Transverse speed of sound, elastic constant C12 and longitudinal speed of sound of crystals that contain copper

This entry holds the transverse speed of sound, elastic constant C12 and longitudinal speed of sound of 11 crystals that contain copper, as calculated with EAM in LAMMPS.

```
crystal	structure	transverse speed of sound (km/s)	C12 (GPa)	longitudinal speed of sound (km/s)
Co3Cu3Pt2	P4mm	1.98	156	4.28
CuAu7	Fm-3m	1.33	154	3.38
TiCu4Pt	F-43m	2.48	129	4.86
Cu2AgPt	R3m	1.77	124	3.89
CoCu3	P-6m2	2.43	122	4.87
Ti2CoCu	P4/nmm	2.37	113	5.13
NiCu3	Cu3Au type	2.62	110	4.90
CoCu2Ag2	R3m	1.98	99	4.32
AlCu3Pt	R3m	1.71	91	3.75
Cu5Ag	P4/mmm	1.78	69	4.04
Al2CoCu2	R3m	2.25	60	4.62
```

Crystals with a higher transverse speed of sound tend to have a higher longitudinal speed of sound as well, though not in every case. For TiCu4Pt and Ti2CoCu the order is different: TiCu4Pt has the higher transverse speed of sound (2.48 km/s versus 2.37 km/s), while its longitudinal speed of sound (4.86 km/s) is lower than that of Ti2CoCu (5.13 km/s). For the 5 entries that contain cobalt, the mean longitudinal speed of sound is 4.64 km/s. The remaining entries give 4.14 km/s.